# Volume per atom, density and minimum direct gap across crystals of four elements

Below are 7 crystals of four elements. For each, volume per atom, density and minimum direct gap were computed with PBE+D3(BJ) in VASP.

<table>
<tr><th>crystal</th><th>volume per atom (Å³)</th><th>density (g/cm³)</th><th>minimum direct gap (eV)</th></tr>
<tr><td>Ga8Te2Se5S (Pm)</td><td>25.7</td><td>5.0</td><td>0.6</td></tr>
<tr><td>Mg2SiSe6S (R3)</td><td>23.1</td><td>4.2</td><td>0.9</td></tr>
<tr><td>CuBiP2Se6 (P-31c)</td><td>23.8</td><td>5.6</td><td>0.6</td></tr>
<tr><td>AlAsSe2S2 (P-4)</td><td>26.0</td><td>3.4</td><td>1.2</td></tr>
<tr><td>LiLaPCl (R3m)</td><td>23.8</td><td>3.7</td><td>2.2</td></tr>
<tr><td>SrZrBr2O2 (P4mm)</td><td>20.2</td><td>5.1</td><td>2.1</td></tr>
<tr><td>Bi2S2ICl (Pmn2_1)</td><td>27.5</td><td>6.5</td><td>1.9</td></tr>
</table>

The mean minimum direct gap is 0.8 eV for the 4 crystals that contain selenium, and 2.1 eV for the rest. In this table the density neither rises nor falls with the minimum direct gap in any clear way.